## Computed maximum zone-centre phonon frequency without LO shift, Drude plasma energy, minimum optical phonon frequency and Fermi velocity for crystals of space group I4/mmm

The table below lists the maximum zone-centre phonon frequency without LO shift, Drude plasma energy, minimum optical phonon frequency and Fermi velocity of 10 crystals of space group I4/mmm, all calculated with PBEsol in the unnamed plane-wave code.

```
crystal  max. phonon at Γ, no LO shift (cm⁻¹)  Drude plasma energy (eV)  min. optical phonon at Γ (cm⁻¹)  mean Fermi velocity (×10⁵ m/s)
LaC2                                   1655.6                     5.785                            288.1                           7.360
LaN2                                   1256.0                     5.755                             97.7                           4.672
TiAl3                                   350.2                     4.245                            202.6                           4.599
RuMo2                                   248.5                     7.437                            116.9                           4.064
NbRu2                                   233.7                     5.916                             74.5                           4.298
Ta2PtRu                                 207.6                     6.310                            111.3                           5.721
TaNb2                                   197.3                     8.328                            152.4                           4.935
NbAu2                                   195.9                     3.936                            134.2                           3.434
NbGe3                                   189.0                     6.337                             57.5                           4.857
Hf2Au                                   167.3                     3.747                             84.6                           4.945
```

Of the crystals in the table, LaC2 had the highest Fermi velocity (7.360 ×10⁵ m/s) and NbAu2 the lowest Fermi velocity (3.434 ×10⁵ m/s). The Fermi velocity and the minimum optical phonon frequency did not follow each other in any clear way here. The minimum optical phonon frequency of TaNb2 (152.4 cm⁻¹) differed clearly from that of NbGe3 (57.5 cm⁻¹), even though their Fermi velocity was nearly equal (4.935 ×10⁵ m/s and 4.857 ×10⁵ m/s).